# Band gap, electron affinity and ionisation energy of films that contain oxygen

Below are 10 films that contain oxygen. For each, the band gap, electron affinity and ionisation energy are given. The values come from RPBE calculations in GPAW 26.7.0. Structures: relaxed first with PBEsol, a separate method.

| crystal | crystal structure | film | band gap (eV) | electron affinity (eV) | ionisation energy (eV) |
|---|---|---|---|---|---|
| Al2O3(0001) | R-3c | 4.3 Å | 3.35 | 2.00 | 5.35 |
| Li2GeO3(110) | Cmc2_1 | 4.8 Å | 3.38 | 2.03 | 5.41 |
| ZrSO(001) | P2_13 | 11.4 Å | 1.90 | 2.78 | 4.68 |
| HfTiO4(010) | P2_12_12 | 7.6 Å | 2.57 | 3.77 | 6.35 |
| Ta2O5(010) | Pmmn | 19.5 Å | 0.78 | 4.68 | 5.46 |
| Ga2O3(100) | C2/m | 6.0 Å | 2.29 | 4.74 | 7.04 |
| GeO2(001) | Pbcn | 9.6 Å | 2.43 | 4.96 | 7.39 |
| TaNO(100) | C2/m | 6.2 Å | 2.29 | 4.97 | 7.26 |
| SnO2(0001) | P3_121 | 10.4 Å | 1.86 | 5.11 | 6.97 |
| GeSnO4(100) | Cmmm | 6.5 Å | 1.19 | 6.70 | 7.89 |

GeSnO4(100) has the highest ionisation energy in the table, 7.89 eV. ZrSO(001) has the lowest ionisation energy, 4.68 eV. The electron affinity and the ionisation energy tend to rise together. A larger electron affinity usually comes with a higher ionisation energy. An exception: SnO2(0001) has a larger electron affinity than GeO2(001) (5.11 eV against 4.96 eV). Its ionisation energy is lower all the same (6.97 eV against 7.39 eV).